### On the formation energy, density and volume per atom of crystals that contain oxygen

Calculations with SevenNet-0+D3(BJ) in SevenNet 0.13.0 gave the formation energy, density and volume per atom listed here for 10 crystals that contain oxygen. The mean atomic mass was derived from the formula rather than computed.

| crystal | structure | formation energy (eV/atom) | density (g/cm³) | volume per atom (Å³) | mean atomic mass (u) |
|---|---|---|---|---|---|
| ZnCd2O3 | Cmc2_1 | −1.1896 | 6.251 | 14.973 | 56.37 |
| MgZn2O3 | Cmc2_1 | −1.9016 | 4.652 | 12.079 | 33.84 |
| Zr2SiGeO8 | Imm2 | −2.6951 | 5.230 | 10.879 | 34.26 |
| LiTaO3 | R3c | −2.7954 | 7.400 | 10.587 | 47.18 |
| Ti2SiO6 | C222 | −2.9290 | 2.279 | 17.797 | 24.42 |
| Ba2Al3GaO8 | P3 | −2.9314 | 4.273 | 15.360 | 39.52 |
| LaYSc3BiO9 | Cm | −3.1600 | 6.007 | 13.189 | 47.71 |
| Sc3GaO6 | R3 | −3.2110 | 4.436 | 11.252 | 30.06 |
| Ba2ZrTiO6 | Pmm2 | −3.2774 | 5.950 | 14.226 | 50.97 |
| HfTiO4 | Pmmm | −3.3179 | 6.951 | 11.560 | 48.39 |

Where the mean atomic mass was higher, the density was usually higher too. A counterexample was Ba2ZrTiO6 compared with LiTaO3. Its mean atomic mass of 50.97 u exceeded the 47.18 u of LiTaO3, but its density of 5.950 g/cm³ was lower than the 7.400 g/cm³ of LiTaO3. The lower density of Ba2ZrTiO6 came from the room its atoms occupied: 14.226 Å³ per atom, compared with 10.587 Å³ for LiTaO3. This outweighed their greater mass. The lowest density in the table belonged to Ti2SiO6 (2.279 g/cm³), the highest to LiTaO3 (7.400 g/cm³).